### Computed effective electron mass, effective hole mass and band gap of some crystals that contain zirconium

The table collects calculated effective electron mass, effective hole mass and band gap for 9 crystals that contain zirconium. The method was LDA, and the program Quantum ESPRESSO 7.5. Before these calculations, the structures were relaxed with PBEsol. Note the difference in kind: the mean atomic mass comes from the formula, not from the calculations.

| crystal | structure | mean atomic mass (u) | electron mass (mₑ) | hole mass (mₑ) | band gap (eV) |
|---|---|---|---|---|---|
| ZrHf3O8 | P2_1 | 63 | 1.3 | 3.57 | 3.8 |
| Zr2HfPb3O9 | P3m1 | 75 | 0.4 | 0.86 | 3.0 |
| ZrSi4GeN8 | Pm | 28 | 0.8 | 1.28 | 2.5 |
| BaZrAl2O6 | P2_1/m | 38 | 0.7 | 1.45 | 2.2 |
| ZrHfPb2O6 | P4mm | 78 | 0.3 | 0.57 | 2.1 |
| MgZrAl2O6 | P4/mmm | 27 | 0.7 | 1.80 | 1.9 |
| ZrSn3C4 | P-43m | 62 | 0.4 | 0.71 | 1.6 |
| ZrHfS4 | Pc | 66 | 0.9 | 0.35 | 0.9 |
| ZrS2 | Pca2_1 | 52 | 0.8 | 0.36 | 0.8 |

- Crystals with a larger band gap mostly have a larger effective hole mass as well.
- Compare Zr2HfPb3O9 with MgZrAl2O6. The band gap of Zr2HfPb3O9 is 3.0 eV, that of MgZrAl2O6 1.9 eV, and yet the effective hole mass of Zr2HfPb3O9 (0.86 mₑ) is smaller than that of MgZrAl2O6 (1.80 mₑ).
- Of all the crystals listed, ZrHf3O8 has the largest band gap (3.8 eV) and ZrS2 the smallest (0.8 eV).